**Table of defect formation energy, maximum atomic spin moment and gap between filled and empty levels for point defects in crystals that contain hafnium**

The table contains 6 point defects in crystals that contain hafnium. For each crystal it shows the defect formation energy, maximum atomic spin moment and gap between filled and empty levels, calculated with PBEsol in VASP.

```json
[
  {"crystal": "Hf2TiVO8", "crystal structure": "Pm", "defect": "O vacancy (site 1 of 8), cell of 23 atoms", "defect formation energy (eV)": 5.767, "max. spin moment of an atom (μB)": 1.0, "gap between filled and empty levels (eV)": 0.12},
  {"crystal": "HfTiO4", "crystal structure": "P-42_1m", "defect": "Hf vacancy, cell of 23 atoms", "defect formation energy (eV)": 16.524, "max. spin moment of an atom (μB)": 0.7, "gap between filled and empty levels (eV)": 0.00},
  {"crystal": "Ba2ZrHfO6", "crystal structure": "P4/mmm", "defect": "F interstitial, cell of 31 atoms", "defect formation energy (eV)": -0.225, "max. spin moment of an atom (μB)": 0.5, "gap between filled and empty levels (eV)": 0.15},
  {"crystal": "ZrHf3O8", "crystal structure": "Pmm2", "defect": "Hf vacancy (site 2 of 2), cell of 23 atoms", "defect formation energy (eV)": 17.108, "max. spin moment of an atom (μB)": 0.4, "gap between filled and empty levels (eV)": 0.00},
  {"crystal": "Sc4ZrHfO10", "crystal structure": "Amm2", "defect": "Hf interstitial, cell of 33 atoms", "defect formation energy (eV)": 2.600, "max. spin moment of an atom (μB)": 0.3, "gap between filled and empty levels (eV)": 0.00},
  {"crystal": "ZrHfO4", "crystal structure": "I4_1/a", "defect": "Li interstitial, cell of 25 atoms", "defect formation energy (eV)": 1.735, "max. spin moment of an atom (μB)": 0.2, "gap between filled and empty levels (eV)": 0.20}
]
```

In general, the gap between filled and empty levels is smaller where the defect formation energy is higher, although there are exceptions. Compare the O vacancy in Hf2TiVO8 and the Hf interstitial in Sc4ZrHfO10. The O vacancy in Hf2TiVO8 has the higher defect formation energy, 5.767 eV against 2.600 eV. Its gap between filled and empty levels, however, is larger: 0.12 eV against 0.00 eV.

All defects here carry no charge. Their energies refer to atoms exchanged with the pure elements.